**Calculated Fermi velocities of crystals that contain nitrogen**

Here we have calculated the Fermi velocities for 8 crystals that contain nitrogen, using r2SCAN+rVV10 as the method and VASP 6.6.1 as the program, and collected the results in a table. The geometry of each crystal was taken from a previous relaxation, which used LDA as its method. We should keep in mind that the mean atomic mass is fixed by the formula and is therefore not a calculated result.

```json
[
  {"crystal": "VN (zinc blende)", "mean Fermi velocity (×10⁵ m/s)": 2.6, "mean atomic mass (u)": 32.47},
  {"crystal": "TiMoN2 (P-3m1)", "mean Fermi velocity (×10⁵ m/s)": 4.0, "mean atomic mass (u)": 42.96},
  {"crystal": "NbN (wurtzite)", "mean Fermi velocity (×10⁵ m/s)": 3.6, "mean atomic mass (u)": 53.46},
  {"crystal": "NbN (zinc blende)", "mean Fermi velocity (×10⁵ m/s)": 4.1, "mean atomic mass (u)": 53.46},
  {"crystal": "ZrMoN2 (P-3m1)", "mean Fermi velocity (×10⁵ m/s)": 3.8, "mean atomic mass (u)": 53.80},
  {"crystal": "HfTiN2 (P4/mmm)", "mean Fermi velocity (×10⁵ m/s)": 8.1, "mean atomic mass (u)": 63.59},
  {"crystal": "HfNbCN (R3m)", "mean Fermi velocity (×10⁵ m/s)": 7.2, "mean atomic mass (u)": 74.35},
  {"crystal": "HfMoN2 (P-3m1)", "mean Fermi velocity (×10⁵ m/s)": 4.1, "mean atomic mass (u)": 75.61}
]
```

As a rule of thumb for this table, a higher Fermi velocity mostly comes with a higher mean atomic mass, even if not every pair of crystals follows it. We should not expect the rule to hold for every pair. For HfTiN2 and HfMoN2, the Fermi velocity values are 8.1 ×10⁵ m/s and 4.1 ×10⁵ m/s, so HfTiN2 has the higher one, but the mean atomic mass values are 63.59 u and 75.61 u, and the mean atomic mass of HfTiN2 is lower. If we follow one element down its group, as in TiMoN2 4.0 ×10⁵ m/s, ZrMoN2 3.8 ×10⁵ m/s, HfMoN2 4.1 ×10⁵ m/s, the Fermi velocity goes up at some steps and down at others. It can also help to split the table into groups. The 3 crystals that contain hafnium have a mean Fermi velocity of 6.5 ×10⁵ m/s, while the rest have a mean of 3.6 ×10⁵ m/s.